# Work function, mean nearest-neighbour distance and surface energy of films that contain bismuth

This table contains 8 films that contain bismuth together with their work function, mean nearest-neighbour distance and surface energy, each calculated with PBEsol as implemented in the unnamed code.

| crystal | crystal structure | film | work function (eV) | mean nearest-neighbour distance (Å) | surface energy (J/m²) |
|---|---|---|---|---|---|
| Y2BiO2(101) | I4/mmm | 7.4 Å | 2.77 | 2.37 | 1.007 |
| Ba2Ag2BiP(11-20) | P-6m2 | 7.1 Å | 3.66 | 2.82 | 0.717 |
| LaBi2(110) | Cmce | 6.9 Å | 3.71 | 3.22 | 0.695 |
| Na3Bi(0001) | P6_3/mmc | 14.0 Å | 3.76 | 3.25 | 0.357 |
| NiBi(11-20) | NiAs type | 4.1 Å | 3.89 | 2.55 | 0.709 |
| InBi(010) | Immm | 18.6 Å | 4.15 | 3.05 | 0.362 |
| PtBi(11-20) | NiAs type | 6.5 Å | 4.56 | 2.76 | 0.833 |
| Bi2SO2(001) | Pnnm | 5.7 Å | 4.89 | 2.28 | 0.882 |

- In general, the mean nearest-neighbour distance is smaller where the surface energy is higher.
- An exception is Y2BiO2(101): its surface energy is higher than that of Bi2SO2(001) (1.007 J/m² against 0.882 J/m²), yet its mean nearest-neighbour distance is larger (2.37 Å against 2.28 Å).
- Y2BiO2(101) has the highest surface energy of all entries, 1.007 J/m², while Na3Bi(0001) has the lowest surface energy, 0.357 J/m².